The table lists mean nearest-neighbour distance and effective electron mass for 7 single layers. All values were calculated with PW91 in VASP.

\begin{tabular}{lrr}
\hline
crystal & mean nearest-neighbour distance (Å) & electron mass (mₑ) \\
\hline
HfO2 & 2.10 & 1.512 \\
GaInS2 & 2.40 & 0.241 \\
AuBr & 2.49 & 1.658 \\
GeSnSe2 & 2.63 & 0.290 \\
PbSe & 2.84 & 0.123 \\
Sb2Te2Se & 3.01 & 0.099 \\
BiTeI & 3.15 & 0.191 \\
\hline
\end{tabular}

The effective electron mass ranges from 0.099 mₑ for Sb2Te2Se to 1.658 mₑ for AuBr. In this table, a larger effective electron mass tends to go with a smaller mean nearest-neighbour distance. The tendency has exceptions.

AuBr and HfO2 are an example of an exception. Although the effective electron mass of AuBr is larger, at 1.658 mₑ against 1.512 mₑ, its mean nearest-neighbour distance is larger, at 2.49 Å against 2.10 Å. The 3 crystals that contain selenium have a mean effective electron mass of 0.171 mₑ. The other crystals have a mean effective electron mass of 0.900 mₑ.